**Crystals that contain phosphorus: density, basal-plane product of resistivity and mean free path and basal-plane Drude plasma energy**

PBEsol calculations in the unnamed code gave the density, basal-plane product of resistivity and mean free path and basal-plane Drude plasma energy listed here for 11 crystals that contain phosphorus.

| crystal | structure | density (g/cm³) | basal-plane product of resistivity and mean free path (×10⁻¹⁶ Ω m²) | basal-plane Drude plasma energy (eV) |
|---|---|---|---|---|
| NbP | WC type | 6.598 | 45.3 | 2.0 |
| CaPd2P2 | I4/mmm | 6.426 | 16.0 | 4.5 |
| TaVMoP3 | P3m1 | 8.208 | 15.3 | 3.5 |
| AlInP2 | R-3m | 4.668 | 13.5 | 5.1 |
| Mo2AsP | P-6m2 | 8.280 | 12.8 | 4.9 |
| Sc2PSe | R-3m | 4.388 | 12.8 | 5.0 |
| In2SbP | R-3m | 6.672 | 10.6 | 6.7 |
| Mo2PN | P-6m2 | 8.280 | 10.1 | 4.6 |
| BaNi2P2 | I4/mmm | 5.956 | 7.9 | 5.6 |
| TaP2 | P6/mmm | 9.403 | 6.0 | 9.1 |
| AlP2 | P6/mmm | 3.276 | 4.7 | 12.2 |

The highest basal-plane Drude plasma energy belongs to AlP2 (12.2 eV), the lowest to NbP (2.0 eV). The basal-plane product of resistivity and mean free path mostly falls as the basal-plane Drude plasma energy rises: a higher basal-plane Drude plasma energy tends to come with a smaller basal-plane product of resistivity and mean free path. The trend fails for AlInP2 against Mo2PN. With the higher basal-plane Drude plasma energy (5.1 eV against 4.6 eV), AlInP2 has the larger basal-plane product of resistivity and mean free path (13.5 ×10⁻¹⁶ Ω m² against 10.1 ×10⁻¹⁶ Ω m²).